Each row gives the formation energy, density and mean nearest-neighbour distance of one of 11 crystals of space group R-3m, as calculated with PBEsol in SIESTA.

| crystal | formation energy (eV/atom) | density (g/cm³) | mean nearest-neighbour distance (Å) |
|---|---|---|---|
| TaWN | −0.67 | 16.7 | 2.1641 |
| Ag4Te3 | 0.09 | 8.1 | 2.8738 |
| GaIn | 0.05 | 6.8 | 3.0398 |
| YGaN2 | −1.15 | 6.5 | 2.2566 |
| BaPd4O8 | −0.88 | 5.6 | 2.0934 |
| In6Se | 0.06 | 5.4 | 2.6958 |
| BaSrF4 | −4.12 | 4.7 | 2.5277 |
| Li6ZnCd | −0.12 | 2.8 | 2.7121 |
| K4CdAs2 | −0.44 | 2.7 | 2.9651 |
| Ca2N | −1.04 | 2.3 | 2.4018 |
| NaN3 | −0.30 | 1.8 | 1.5297 |

In this table, density and formation energy show no clear relation. Density ranges from 1.8 g/cm³ for NaN3 to 16.7 g/cm³ for TaWN.